### Point defects in crystals that contain aluminium: maximum gap near the Fermi level and maximum atomic spin moment

Here we collect the maximum gap near the Fermi level and maximum atomic spin moment of 18 point defects in crystals that contain aluminium. Every value was calculated with PBEsol, using VASP 6.6.1.

```
crystal      crystal structure                                                                   defect  max. gap near the Fermi level (eV)  max. spin moment of an atom (μB)
KAlF4                   P4/mbm                                             Al vacancy, cell of 23 atoms                               5.836                             0.728
Al3GaO6                     Cm                                               Zn-doped, cell of 30 atoms                               3.676                             0.124
AlCl3                        –                                                          16.7% Se, sheet                               3.563                             0.519
YAlGaInO6                   R3                                               Mg-doped, cell of 40 atoms                               3.061                             0.059
Li2AlInS4                  I-4                               Li vacancy (site 2 of 2), cell of 31 atoms                               2.732                             0.122
GaAl3N4                  Pm-3m                                               Ti-doped, cell of 32 atoms                               2.642                             0.759
Al5GaN6                   P31m                                                                   20% Cd                               2.300                             0.155
ScAl2GaN4                   Pm  H interstitial, +3% biaxial strain in the (010) plane, cell of 33 atoms                               2.294                             0.339
Ca4Al6O13                I-43m                                                                  7.69% N                               2.211                             0.539
AlPS4                      I-4                                       Al-on-P antisite, cell of 30 atoms                               2.040                             0.229
Al2O3                     R-3c                                               Te-doped, cell of 40 atoms                               1.968                             0.436
Al5BN6                      R3                                               Fe-doped, cell of 48 atoms                               1.851                             3.659
LiAlS2                    P3m1                                             Al vacancy, cell of 35 atoms                               1.392                             0.305
YAl4GaN6                    Cm                                         N interstitial, cell of 37 atoms                               1.024                             0.358
AlGaInN3                  Imm2                                               Cd-doped, cell of 30 atoms                               1.004                             0.141
Y3Al2InN6                 P31m                                             Al vacancy, cell of 35 atoms                               0.767                             0.415
AlBAs2              I2_12_12_1                               As vacancy (site 3 of 3), cell of 31 atoms                               0.488                             0.135
Al3Ga3As4P2               P3m1                                               Ti-doped, cell of 36 atoms                               0.274                             0.691
```

The maximum atomic spin moment does not follow the maximum gap near the Fermi level in any obvious way across this set of crystals. Of all the crystals in the table, Fe-doped Al5BN6 has the largest maximum atomic spin moment at 3.659 μB, while Mg-doped YAlGaInO6 has the smallest maximum atomic spin moment at 0.059 μB.